Let us work through a set of 15 crystals of four elements. Their maximum atomic spin moment and volume per atom were calculated with VASP 6.6.1 at the PBE+U level and are listed below. Unlike the other columns, the mean atomic mass was not calculated with the method above but worked out from the formula.

| crystal | structure | max. spin moment of an atom (μB) | volume per atom (Å³) | mean atomic mass (u) |
|---|---|---|---|---|
| Li3Cr3SiO8 | P2 | 2.93 | 9.5 | 22 |
| Li4Ti3Cr2O12 | P-1 | 2.17 | 10.1 | 22 |
| Li3Mn2NiO6 | C2/m | 3.58 | 9.1 | 24 |
| Li2VCr3O8 | C2/m | 2.92 | 10.5 | 25 |
| MnZnSi2O6 | C2/c | 4.65 | 12.1 | 27 |
| BaCr2Si2O8 | P-3m1 | 2.85 | 16.3 | 33 |
| Rb2VOF5 | Cmcm | 0.00 | 18.8 | 37 |
| MnCu2O2F | P-1 | 4.50 | 12.1 | 39 |
| TaNbCo2O8 | C2/m | 0.00 | 11.9 | 43 |
| Sr3FeMoO7 | I4mm | 4.20 | 13.9 | 44 |
| NiAg2SiO4 | Pc | 1.80 | 13.3 | 46 |
| Sr2CoReO6 | I4/m | 2.48 | 12.7 | 52 |
| Ba3MnMo2O9 | P6_3/mmc | 4.59 | 14.4 | 54 |
| K2Ta6VO18 | C2/m | 0.98 | 15.4 | 56 |
| Fe2BiSb2O7 | P2_1 | 4.25 | 13.9 | 56 |

There is a clear tendency here: where the mean atomic mass is higher, the volume per atom is usually larger too. Compare Sr2CoReO6 and BaCr2Si2O8. Sr2CoReO6 has the higher mean atomic mass, 52 u against 33 u. But its volume per atom, 12.7 Å³, is smaller than the 16.3 Å³ of BaCr2Si2O8. The volume per atom ranges from 9.1 Å³ for Li3Mn2NiO6 up to 18.8 Å³ for Rb2VOF5.